## Change in volume per atom and distance to the site's neighbours of point defects in crystals that contain titanium

This table gathers 7 point defects in crystals that contain titanium and gives the change in volume per atom and distance to the site's neighbours of each, as r2SCAN predicts them in VASP.

\begin{tabular}{lrrrr}
\hline
crystal & crystal structure & defect & change in volume (\%) & mean distance to neighbours (Å) \\
\hline
Ti3N2O3 & Cm & 16.7\% Nb & 2.15 & 2.0399 \\
HfTiO4 & I4\_1md & Sn-doped, cell of 36 atoms & 1.29 & 2.0619 \\
TiMoN2 & P-6m2 & 25\% Sn & 3.60 & 2.0804 \\
Ti2C & Fd-3m & 25\% B & 2.19 & 2.1617 \\
TiSn3Se4S4 & Cm & 25\% P & 13.03 & 2.3005 \\
Ti3AlC & Pm-3m & 14.3\% Pb & 0.89 & 3.0248 \\
Ti3Nb3Al2C4 & P3m1 & 25\% Hg & 1.68 & 3.0924 \\
\hline
\end{tabular}

This set of crystals reveals no clear connection between the change in volume per atom and the distance to the site's neighbours. The 3 crystals that contain carbon have a mean distance to the site's neighbours of 2.7596 Å, while the others average 2.1207 Å.